For 9 crystals of space group R3m that contain chlorine, the band gap and volume per atom were calculated with Quantum ESPRESSO at the PBEsol level and are given in the table.

```
crystal	band gap (eV)	volume per atom (Å³)
CsSe3Cl	1.123	41.748
Cs2PbI3Cl3	0.000	38.808
KSe3Cl	0.697	30.408
RbLiBrCl	4.303	26.593
BaCaCl2F2	5.644	23.464
LaCuNCl	1.946	22.485
CsClO3	5.187	19.372
RbClO3	5.092	17.461
KClO3	4.984	16.267
```

For most crystals in the table, a larger volume per atom corresponds to a smaller band gap. This does not hold for BaCaCl2F2 and KClO3: BaCaCl2F2 has the larger volume per atom of the two, 23.464 Å³ compared with 16.267 Å³, while its band gap of 5.644 eV is larger than the 4.984 eV of KClO3. The 3 crystals that contain oxygen have a mean volume per atom of 17.700 Å³. For the others, the mean is 30.584 Å³. The volume per atom is largest for CsSe3Cl (41.748 Å³) and smallest for KClO3 (16.267 Å³). The volume per atom increases steadily along KClO3 16.267 Å³, RbClO3 17.461 Å³, CsClO3 19.372 Å³, in which a single element is replaced by the heavier members of its group. Calculations of this kind do not show whether all of these crystals can be made. Some of them exist only on paper.